**Calculated work function and density of states near the Fermi level of films with (001) faces**

The table lists work function and density of states near the Fermi level for 13 films with (001) faces, calculated with rev-vdW-DF2 in CP2K. The calculations used structures previously relaxed with PBE.

| crystal | crystal structure | film | work function (eV) | DOS within 0.2 eV of the Fermi level (states/eV per atom) |
|---|---|---|---|---|
| TiN(001) | rock salt | 10.6 Å | 3.2 | 0.44 |
| BaAgO2(001) | Cmcm | 6.6 Å | 3.7 | 0.43 |
| TiCoSi(001) | Pnma | 13.8 Å | 3.7 | 1.06 |
| Nb(001) | bcc | 9.9 Å | 3.7 | 1.06 |
| Ti2Pd3(001) | Cmcm | 6.9 Å | 4.3 | 1.03 |
| AuSn4(001) | Ccce | 10.0 Å | 4.4 | 0.45 |
| TiVSi4(001) | P2/c | 8.1 Å | 4.5 | 0.64 |
| HfTiSi4(001) | C2/m | 21.7 Å | 4.5 | 0.22 |
| PdGe(001) | Pnma | 6.3 Å | 4.5 | 0.52 |
| Ta2NbSi6(001) | C222 | 6.6 Å | 4.6 | 0.86 |
| TiSi2(001) | Cmcm | 12.5 Å | 4.7 | 0.29 |
| IrRu(001) | Pmmn | 9.5 Å | 5.1 | 1.41 |
| PdSe2(001) | Pa-3 | 6.3 Å | 5.3 | 0.25 |

Across the table, the work function ranges from 3.2 eV for TiN(001) to 5.3 eV for PdSe2(001). In this set, the work function shows no clear dependence on the density of states near the Fermi level.